## Crystals that contain oxygen: bulk modulus and effective electron mass

Calculations with r2SCAN in the unnamed code gave the bulk modulus and effective electron mass of 6 crystals that contain oxygen, which are collected in the table.

<table>
<tr><th>crystal</th><th>structure</th><th>bulk modulus (GPa)</th><th>electron mass (mₑ)</th></tr>
<tr><td>ZrGe2SnO8</td><td>P-1</td><td>249</td><td>0.336</td></tr>
<tr><td>ScAsO4</td><td>I-4</td><td>9</td><td>0.848</td></tr>
<tr><td>Ag2H6SeSO10</td><td>P1</td><td>32</td><td>0.563</td></tr>
<tr><td>MgGa2O4</td><td>Imma</td><td>197</td><td>0.283</td></tr>
<tr><td>Li2Ag2SO</td><td>Immm</td><td>51</td><td>0.363</td></tr>
<tr><td>Ca2MgTeO6</td><td>Fm-3m</td><td>143</td><td>0.411</td></tr>
</table>

As a tendency, the crystals whose bulk modulus is higher show a smaller effective electron mass. An exception is found in ZrGe2SnO8 and MgGa2O4: the bulk modulus of ZrGe2SnO8 is higher (249 GPa against 197 GPa), but its effective electron mass of 0.336 mₑ is larger than the 0.283 mₑ of MgGa2O4. The effective electron mass ranges from 0.283 mₑ for MgGa2O4 to 0.848 mₑ for ScAsO4.